# Layer spacing and band gap for sheets that contain antimony

For 7 sheets that contain antimony, I calculated the layer spacing and band gap with optB88-vdW, using CP2K 2026.2. The values are collected below.

| crystal | form | layer spacing (Å) | band gap (eV) |
|---|---|---|---|
| GeBiSbTe4 | 2 layers | 14.401 | 0.0 |
| Sb2S3 | 3 layers | 9.191 | 0.4 |
| GeSb2Te2S2 | 2 layers | 13.400 | 0.0 |
| BiSbTe2Se | 2 layers | 10.296 | 0.5 |
| BiSbBr6 | 2 layers | 6.351 | 2.5 |
| Sb2Se3 | parallel, Se over a deeper Se | 9.668 | 0.3 |
| BiSbTeSe2 | 2 layers | 9.911 | 0.6 |

Of the crystals listed, 4 contain tellurium. Their mean band gap is 0.3 eV, while the others have a mean of 1.1 eV. The band gap and the layer spacing broadly move in opposite directions. Crystals with a larger band gap mostly have a smaller layer spacing. This does not hold for BiSbTe2Se and Sb2Se3. Although the band gap of BiSbTe2Se is larger (0.5 eV compared with 0.3 eV), its layer spacing is larger (10.296 Å compared with 9.668 Å).